# Results for crystals that contain lead: density of states near the Fermi level and volume per atom

The table lists 6 crystals that contain lead with their density of states near the Fermi level and volume per atom. We calculated these values with BEEF-vdW, using VASP 6.6.1.

```
crystal              DOS within 0.2 eV of the Fermi level (states/eV per atom)  volume per atom (Å³)
Fe2CoPb (F-43m)                                                            0.9                 14.52
PbTe (CsCl type)                                                           0.6                 33.05
ZnCu2PbSe2S2 (Fmm2)                                                        0.4                 23.60
AlAgPbTe4 (I-4)                                                            0.2                 36.53
FeCo2Pb (Heusler)                                                          1.0                 14.54
NbPb2O4 (I4/mmm)                                                           0.4                 15.65
```

A higher density of states near the Fermi level usually goes with a smaller volume per atom in this set. PbTe and NbPb2O4 form an exception. PbTe leads in density of states near the Fermi level, with 0.6 states/eV per atom against 0.4 states/eV per atom. Its volume per atom is larger nonetheless, with 33.05 Å³ against 15.65 Å³. FeCo2Pb has the highest density of states near the Fermi level in the table, at 1.0 states/eV per atom. AlAgPbTe4 has the lowest, at 0.2 states/eV per atom.